### A survey of Fermi velocity and density of states near the Fermi level in crystals of space group Pmm2

Here we compare 15 crystals of space group Pmm2 in terms of their Fermi velocity and density of states near the Fermi level. The values were computed with rSCAN, using VASP. Before these calculations, all structures were relaxed with PBEsol. Unlike the other columns, the mean atomic mass is not calculated but read off from the formula.

| crystal | mean atomic mass (u) | mean Fermi velocity (×10⁵ m/s) | DOS within 0.2 eV of the Fermi level (states/eV per atom) |
|---|---|---|---|
| TiSiC2 | 24.99 | 5.3 | 0.336 |
| GeSiC2 | 31.18 | 8.0 | 0.236 |
| SiSnC2 | 42.70 | 6.7 | 0.312 |
| CrMoN2 | 43.99 | 3.4 | 0.623 |
| TiNbSi2 | 49.24 | 4.9 | 0.538 |
| TiMoSi2 | 50.00 | 5.5 | 0.424 |
| Fe3Co | 56.62 | 2.8 | 1.347 |
| TaSiC2 | 58.26 | 4.2 | 0.303 |
| ZrVSiGe | 60.72 | 3.3 | 0.776 |
| CoCu3 | 62.39 | 4.5 | 0.481 |
| SiPbC2 | 64.83 | 7.5 | 0.318 |
| ZrGeSnC | 73.64 | 4.7 | 0.459 |
| WMoN2 | 76.95 | 5.5 | 0.506 |
| CoRu3 | 90.54 | 4.1 | 0.930 |
| GeSnPbC | 102.64 | 6.9 | 0.303 |

Crystals with a higher density of states near the Fermi level mostly show a lower Fermi velocity, even if a few do not follow this pattern. Compare WMoN2 with TaSiC2. Although WMoN2 has the higher density of states near the Fermi level (0.506 states/eV per atom versus 0.303 states/eV per atom), its Fermi velocity of 5.5 ×10⁵ m/s is higher than that of TaSiC2, which is 4.2 ×10⁵ m/s.